Maximum atomic spin moment and maximum gap near the Fermi level in point defects in crystals that contain tin

For 7 point defects in crystals that contain tin, maximum atomic spin moment and maximum gap near the Fermi level were calculated with LDA, using SIESTA 5.4.2. The results are collected below. The geometries come from a prior relaxation with PBEsol.

```
crystal    crystal structure                               defect  max. spin moment of an atom (μB)  max. gap near the Fermi level (eV)
SnC3O8                    C2           Al-doped, cell of 24 atoms                             0.363                                1.89
Si2SnO6                   C2           In-doped, cell of 36 atoms                             0.139                                3.15
Sr2HfSnO6               I4/m         Sr vacancy, cell of 29 atoms                             0.183                                3.94
MgCdSn2O6                 R3                              16.7% N                             0.650                                0.76
HfSnO4                  Cmmm         Sn vacancy, cell of 23 atoms                             0.725                                2.52
Mg2SiSnO6                 R3  Mg-on-Sn antisite, cell of 40 atoms                             0.229                                3.49
Sc2Sn2O7               Fd-3m         Sc vacancy, cell of 43 atoms                             0.242                                2.78
```

- The Sn vacancy in HfSnO4 has the largest maximum atomic spin moment in the table (0.725 μB), and In-doped Si2SnO6 has the smallest maximum atomic spin moment (0.139 μB).
- For most crystals, the larger the maximum atomic spin moment, the smaller the maximum gap near the Fermi level.
- The trend does not always hold. The Sr vacancy in Sr2HfSnO6 has a larger maximum atomic spin moment than In-doped Si2SnO6 (0.183 μB against 0.139 μB), yet its maximum gap near the Fermi level is larger: 3.94 eV compared with 3.15 eV.